Using the unnamed code at the PBEsol level, we obtain the density of states near the Fermi level and change in volume per atom of 8 point defects in crystals that contain boron, listed in the table.

```
crystal,crystal structure,defect,DOS within 0.4 eV of the Fermi level (states/eV per atom),change in volume (%)
VMoB4,Pmmm,"Ti-doped, cell of 24 atoms",0.42,0.9
ThTiB4,Cmmm,"Hf-doped, cell of 24 atoms",0.30,-3.8
B7P2N5,R3m,14.3% Si,0.11,6.6
CoB,Pnma,"Ni-doped, cell of 32 atoms",0.30,0.3
Nb5Ge3B,P6_3/mcm,16.7% Sb,0.52,2.4
ThCr2B6,Immm,16.7% F,0.48,8.7
Fe2B,I4/mcm,25% C,0.87,-0.5
GaBSb2,P3m1,"Si-doped, cell of 72 atoms",0.13,1.2
```

ThCr2B6 with 16.7% F gives the largest change in volume per atom, 8.7 %. At the other end, Hf-doped ThTiB4 gives -3.8 %. The change in volume per atom does not follow the density of states near the Fermi level in any clear way across these crystals.